## Lattice parameter c, maximum zone-centre phonon frequency without LO shift, Poisson's ratio and Drude plasma energy of selected crystals of space group Pmm2

Using PBEsol within the unnamed code, we calculated the lattice parameter c, maximum zone-centre phonon frequency without LO shift, Poisson's ratio and Drude plasma energy of 15 crystals of space group Pmm2. The results are collected in the table.

```
crystal   c (Å)  max. phonon at Γ, no LO shift (cm⁻¹)  Poisson's ratio  Drude plasma energy (eV)
WMoSiN   6.1433                                   536            0.336                      4.09
Mo2SiC   5.7457                                   567            0.331                      4.45
WMoSiC   5.7383                                   570            0.311                      4.32
TiTaCN   5.1255                                   618            0.290                      4.08
TiNbCN   5.1195                                   600            0.304                      4.00
TiNbN2   5.0300                                   581            0.243                      3.95
AgPtW2   4.9996                                   210            0.333                      4.50
AgPtMo2  4.9874                                   236            0.323                      4.46
AgIrW2   4.9040                                   224            0.305                      4.77
PtRhMo2  4.8500                                   230            0.265                      5.90
CuPtMo2  4.8399                                   238            0.355                      4.59
VMoN2    4.8161                                   644            0.230                      5.04
NiPtMo2  4.7982                                   243            0.305                      4.98
CuIrW2   4.7705                                   230            0.327                      4.98
AlCuRu2  4.5977                                   354            0.343                      4.88
```

A larger lattice parameter c is, for the most part, accompanied by a lower Drude plasma energy. A counterexample is given by Mo2SiC and TiNbN2. With a lattice parameter c of 5.7457 Å, Mo2SiC exceeds TiNbN2 (5.0300 Å) in this respect, but its Drude plasma energy, 4.45 eV, is higher than the 3.95 eV found for TiNbN2. With lattice parameter c values of 4.8500 Å and 4.8399 Å, PtRhMo2 and CuPtMo2 are nearly matched, yet their Drude plasma energy is 5.90 eV and 4.59 eV, respectively.